# Calculated density and formation energy of crystals that contain hafnium

The table below lists the density and formation energy of 10 crystals that contain hafnium, all calculated with PET-OMAD-S in UPET 0.3.1.

```
crystal,density (g/cm³),formation energy (eV/atom)
MgHf2ZnAl8N12 (Cm),5.055,-1.370
HfNbAl6 (Cmmm),5.520,-0.393
HfV3Si4 (Pmm2),6.563,-0.378
SrHfSb2S2 (P4mm),6.688,-1.041
CsRbHf2Cu2N4 (I-42m),6.823,-0.679
ScHfGa2Mo2 (Amm2),8.989,-0.332
ZrHf2TiN4 (Cm),10.417,-1.935
Hf3Ti2TaN6 (C2/m),11.717,-1.798
HfCu (R-3m),11.777,0.146
Hf3Ta2Nb2N7 (R3m),12.924,-1.482
```

The density ranges from 5.055 g/cm³ for MgHf2ZnAl8N12 to 12.924 g/cm³ for Hf3Ta2Nb2N7. For these crystals, the density and the formation energy appear to vary independently of one another. Although the density of Hf3Ti2TaN6 (11.717 g/cm³) is close to that of HfCu (11.777 g/cm³), the formation energy is quite different: -1.798 eV/atom for Hf3Ti2TaN6 against 0.146 eV/atom for HfCu.